### Table of gap between filled and empty levels and outward shift of the neighbours for point defects in crystals that contain gallium

The following data cover 8 point defects in crystals that contain gallium. For each, the table gives the gap between filled and empty levels and outward shift of the neighbours, calculated with r2SCAN in VASP.

| crystal | crystal structure | defect | gap between filled and empty levels (eV) | mean outward shift of neighbours (Å) |
|---|---|---|---|---|
| GaIn3P4 | Cm | In-on-Ga antisite, cell of 32 atoms | 1.110 | 0.126 |
| Ga5InAs6 | P3m1 | In-on-Ga antisite (site 3 of 5), cell of 36 atoms | 0.492 | 0.134 |
| AlGa4Sb5 | Imm2 | Al-on-Ga antisite (site 2 of 2), cell of 30 atoms | 0.745 | 0.012 |
| Al5GaN6 | P3m1 | N vacancy (site 2 of 6), cell of 47 atoms | 0.000 | -0.040 |
| AlGa2Sb2As | P3m1 | Al vacancy, cell of 23 atoms | 0.000 | -0.241 |
| Ga7Sb2As4P | R3m | As-on-Ga antisite (site 5 of 7), cell of 42 atoms | 0.000 | 0.131 |
| GaInP2 | P3m1 | Ga-on-In antisite, cell of 36 atoms | 1.066 | -0.138 |
| Al2GaBAs4 | Pm | As vacancy (site 4 of 4), cell of 31 atoms | 0.000 | 0.134 |

Sorting the table by the outward shift of the neighbours leaves the gap between filled and empty levels without any clear pattern. For the 3 crystals that contain indium, the mean gap between filled and empty levels comes to 0.889 eV. The remaining crystals give a mean of 0.149 eV.